A table of formation energy and mean nearest-neighbour distance for crystals of space group I4/mmm

For this exercise we took 12 crystals of space group I4/mmm and calculated their formation energy and mean nearest-neighbour distance with PET-OMAD-S, using UPET. The results are in the table. Note for beginners: the mean atomic mass was obtained from the chemical formula alone, not from the calculations.

```
crystal	formation energy (eV/atom)	mean atomic mass (u)	mean nearest-neighbour distance (Å)
MgC2	0.48	16	1.565
RbN2	-0.20	38	1.728
BaC2	0.17	54	1.828
Ba2ZnN2	-0.52	74	2.123
SrGa2Cd2	-0.38	90	2.770
TaAu2	-0.08	192	2.801
Sn2Pb2SeS3	-0.50	103	2.913
CsZr2As2	-0.70	93	2.934
Pb5SeS4	-0.54	124	2.944
ZnSn4Te5	-0.25	118	2.988
Zr2Cd	-0.15	98	3.032
Sn4PbTe5	-0.31	132	3.135
```

The mean nearest-neighbour distance and the mean atomic mass tended to move together. Crystals whose mean nearest-neighbour distance was larger mostly had a mean atomic mass that was higher. The trend did not hold for every pair. Zr2Cd had the larger mean nearest-neighbour distance (3.032 Å against 2.801 Å), yet its mean atomic mass (98 u) was lower than that of TaAu2 (192 u). A close look at SrGa2Cd2 and TaAu2 was useful. Their mean nearest-neighbour distance was almost equal, 2.770 Å and 2.801 Å, yet the mean atomic mass was 90 u for SrGa2Cd2 and 192 u for TaAu2. The largest mean nearest-neighbour distance in the table belonged to Sn4PbTe5, with 3.135 Å, and the smallest to MgC2, with 1.565 Å.